SIESTA 5.4.2 was used with PBE to calculate formation energies. The calculations cover 16 crystals of space group I4/mmm. The table below gives the results. The mean atomic mass is fixed by the composition. The calculations play no part in it.

```
crystal      formation energy (eV/atom)  mean atomic mass (u)
CuRuW2                            0.256                133.07
LuAg2                            -0.312                130.24
La2BiO2                          -2.718                103.76
Ta4AlCo8Ag3                       0.014                 96.62
V2Pb3O7                          -1.795                 69.62
Ba2RuO4                          -2.139                 62.82
Sr2HfO4                          -3.364                 59.68
Pd2BC2                            0.789                 49.53
BaAl4                            -0.299                 49.05
Zr2VN3                           -1.668                 45.90
Ca2InPO2                         -1.764                 42.99
YNi2B2C                          -0.555                 39.99
K2La2V3O10                       -2.783                 39.34
Y2ScBN4                          -0.864                 36.20
TiAl3                            -0.411                 32.20
Sc4AlN5                          -1.961                 27.68
```

For Pd2BC2, the formation energy is 0.789 eV/atom. No other crystal in the table reaches this value. At the other end, Sr2HfO4 has the lowest formation energy, -3.364 eV/atom. The mean atomic mass does not follow the formation energy in any clear way here.